Listed below are 12 crystals of space group P-6m2 together with their maximum zone-centre phonon frequency without LO shift and density. These quantities were computed at the PBE+D3(BJ) level, and the unnamed code was used for all calculations.

```
crystal    max. phonon at Γ, no LO shift (cm⁻¹)  density (g/cm³)
GaInSeS                                     316             4.85
ZnGeN2                                      659             5.33
NbPBr                                       303             5.83
GaAuS2                                      317             5.93
ReMoS4                                      453             6.67
Mo2Se3S                                     433             6.68
ReMoP2Cl2                                   338             6.97
TiWO4                                       727             7.18
WMoO4                                       722             8.28
ZrW3Se8                                     294             8.47
W2Se3S                                      413             9.17
Re2Se3S                                     360             9.69
```

Within this set, the density and the maximum zone-centre phonon frequency without LO shift appear to be unrelated. The 4 crystals that contain tungsten have a mean density of 8.28 g/cm³, compared with 6.49 g/cm³ for the others.